Comparing point defects in crystals that contain silicon by maximum atomic spin moment and gap between filled and empty levels

The table below lists the maximum atomic spin moment and gap between filled and empty levels of 10 point defects in crystals that contain silicon, all calculated with AM05 in SIESTA. These calculations start from structures that had already been relaxed with PBE.

```
crystal,crystal structure,defect,max. spin moment of an atom (μB),gap between filled and empty levels (eV)
SiO2,P4_12_12,"Si vacancy, cell of 23 atoms",0.910,0.651
Si2GeO6,C2,16.7% N,0.748,0.411
Ca3SiO5,R3m,"Cu-doped, cell of 27 atoms",0.485,0.365
Cs3La3Si2I4,Cc,"I vacancy (site 2 of 4), cell of 23 atoms",0.434,0.211
Si3N4,I-43d,"V-doped, cell of 28 atoms",0.945,0.082
ZnAl6SiN8,Pm,"Al vacancy (site 1 of 4), cell of 31 atoms",0.767,0.056
MgSiO3,R32,"Mg vacancy, cell of 39 atoms",0.362,0.048
LaTaSi2O8,I-4m2,"In-doped, cell of 36 atoms",0.196,0.000
HfSiO4,I-4m2,"Al-doped, +1% biaxial strain in the (001) plane, cell of 24 atoms",0.138,0.000
Zn2SiO4,I-42d,"Zn vacancy, cell of 27 atoms",0.244,0.000
```

There is a rough trend that the gap between filled and empty levels is larger where the maximum atomic spin moment is larger. V-doped Si3N4 and Si2GeO6 with 16.7% N do not follow this. The maximum atomic spin moment of V-doped Si3N4 is larger (0.945 μB versus 0.748 μB), but its gap between filled and empty levels of 0.082 eV is smaller than the 0.411 eV of Si2GeO6 with 16.7% N.